This page collects the calculated formation energy and net spin moment per atom of 10 crystals of three elements, obtained with PBE in SIESTA. The mean atomic mass is not a calculated result but follows from the formula.

```
crystal   structure  formation energy (eV/atom)  mean atomic mass (u)  net moment per atom (μB)
Ga2Fe9Ge     I4/mmm                       -0.07                    60                      1.61
FeCo2Ni2     I4/mmm                        0.00                    58                      1.46
Co2Ni3O5       R-3m                       -0.59                    37                      1.12
MgFeSe2          Cm                       -0.58                    60                      1.00
CoNi2Ru          Cc                        0.10                    69                      0.77
CrNiTe2       P-3m1                       -0.02                    91                      0.67
MnCd4Te5       Imm2                       -0.34                   114                      0.50
Ba2CuS3         P-6                       -1.22                    72                      0.16
NiCu3Pt2      P-3m1                       -0.04                   107                      0.15
VAuTe2        P-3m1                       -0.05                   126                      0.00
```

Net spin moment per atom and mean atomic mass mostly run opposite: a larger net spin moment per atom usually comes with a lower mean atomic mass. One exception is Ga2Fe9Ge compared with Co2Ni3O5: a larger net spin moment per atom (1.61 μB against 1.12 μB), but a higher mean atomic mass (60 u against 37 u). At 1.61 μB, the net spin moment per atom of Ga2Fe9Ge is the largest in the table. At 0.00 μB, that of VAuTe2 is the smallest.